Calculated values of volume per atom and formation energy for crystals that contain terbium

We report the volume per atom and formation energy of 14 crystals that contain terbium. Each value was calculated with PBE, as implemented in VASP 6.6.1.

| crystal | volume per atom (Å³) | formation energy (eV/atom) |
|---|---|---|
| Tb2TmCrNi2 (Pnma) | 21.13 | −0.18 |
| Tb2Co3Ge5 (C2/c) | 16.42 | −0.59 |
| Tb3In2Fe6 (Im-3m) | 18.05 | −0.01 |
| Tb6Cd4Ni12Pd (Im-3m) | 17.12 | −0.37 |
| Tb2FeGe3 (Pnma) | 19.60 | −0.63 |
| Tb3Co4P4 (Pmmm) | 15.47 | −1.05 |
| TbMnIn3Hg (Cmcm) | 23.26 | −0.14 |
| TbCo8As2P3 (Pmmn) | 12.73 | −0.57 |
| Tb2FeGe4 (Cmcm) | 20.02 | −0.52 |
| TbAl10Fe2 (Cmcm) | 15.64 | −0.36 |
| Tb3Al2Ni6 (Im-3m) | 16.13 | −0.55 |
| Tb2CdNi2 (P4/mbm) | 20.08 | −0.43 |
| Tb2Mn14Ga3C2 (P-1) | 13.10 | −0.13 |
| Tb2Co21B6 (Fm-3m) | 10.46 | −0.19 |

No systematic trend connects the formation energy with the volume per atom in the table. The formation energy is highest for Tb3In2Fe6 (−0.01 eV/atom) and lowest for Tb3Co4P4 (−1.05 eV/atom). Separating the 4 crystals that contain cobalt from the rest gives a mean formation energy of −0.60 eV/atom for this group and −0.33 eV/atom for the remainder.